## Table of ionisation energy, electron affinity and band gap for films that contain strontium

The table below lists the ionisation energy, electron affinity and band gap of 9 films that contain strontium, calculated with LDA in VASP 6.6.1. Structural relaxation was carried out separately, using HSE06, before the properties were calculated.

```
crystal            crystal structure    film  ionisation energy (eV)  electron affinity (eV)  band gap (eV)
SrTa2O6(11-20)                 P-31m  10.6 Å                     7.9                   3.719          4.168
SrO2(100)                       Cmcm  12.9 Å                     4.3                   1.939          2.356
SrAlGaSe4(100)                P4/nbm   7.7 Å                     6.3                   3.971          2.340
Sr5TeSe4(001)                   I4/m  12.6 Å                     4.8                   2.763          2.005
SrW2O6(010)                     C2/m  13.2 Å                     6.3                   4.915          1.389
SrS3(010)                       Aea2   4.0 Å                     4.8                   3.424          1.370
SrMg2As2(11-20)                P-3m1  13.2 Å                     4.5                   3.331          1.127
Sr2MgSb2(110)                 Cmc2_1   9.2 Å                     3.3                   2.613          0.735
Sr2ZnCu2S2O2(100)             I4/mmm   7.9 Å                     4.5                   3.854          0.612
```

Sorting the table by ionisation energy shows the electron affinity generally increasing as well, with some exceptions. For Sr5TeSe4(001) and Sr2ZnCu2S2O2(100) the pattern is reversed: Sr5TeSe4(001) has the higher ionisation energy (4.8 eV vs 4.5 eV) but the smaller electron affinity (2.763 eV vs 3.854 eV). At 7.9 eV, the ionisation energy of SrTa2O6(11-20) is the highest in the set. At the other end, Sr2MgSb2(110) has an ionisation energy of 3.3 eV.